### Calculated density of states near the Fermi level and work function of films that contain molybdenum

We calculated the density of states near the Fermi level and work function of 16 films that contain molybdenum with PBEsol, using VASP, and list them in the following table. Crystal structures were taken from earlier PBE relaxations.

```
crystal           crystal structure                    film  DOS within 0.2 eV of the Fermi level (states/eV per atom)  work function (eV)
Co2MoB4(001)                   Immm                  18.6 Å                                                      0.363               5.113
TiMo2N3(11-20)                    –  9 Å, Ti at the surface                                                      0.457               3.772
Ta3V2MoC6(11-20)                  –  9 Å, Mo at the surface                                                      0.469               4.438
MoSiGe(110)                    I4mm                   9.3 Å                                                      0.585               4.338
WMoC(010)                    Pna2_1                  12.2 Å                                                      0.588               4.305
MoN(11-20)                  WC type                   8.6 Å                                                      0.635               4.419
HfMoN2(11-20)                 P-6m2                   3.6 Å                                                      0.661               3.258
Al5Mo(10-10)                 P6_322                   4.3 Å                                                      0.686               4.464
NbW2Mo(010)                    Imm2                   9.1 Å                                                      0.712               4.683
TaWMo2(110)                 Heusler                   9.1 Å                                                      0.746               4.685
HfMoC(11-20)                   P3m1                   7.8 Å                                                      0.783               3.475
TaMo(010)                      Cmmm                  11.6 Å                                                      0.830               4.737
W5Mo2(100)                     Fmmm                   7.9 Å                                                      0.954               4.319
RbRuMoAs2(100)                I-4m2                   7.8 Å                                                      1.031               3.838
NiMo(101)                    P4/nmm                  10.9 Å                                                      1.251               4.934
WMo3(0001)                     R-3m                   3.7 Å                                                      1.473               4.177
```

The highest density of states near the Fermi level in the table belongs to WMo3(0001) (1.473 states/eV per atom), the lowest density of states near the Fermi level to Co2MoB4(001) (0.363 states/eV per atom). Compared across the table, density of states near the Fermi level and work function follow no evident pattern.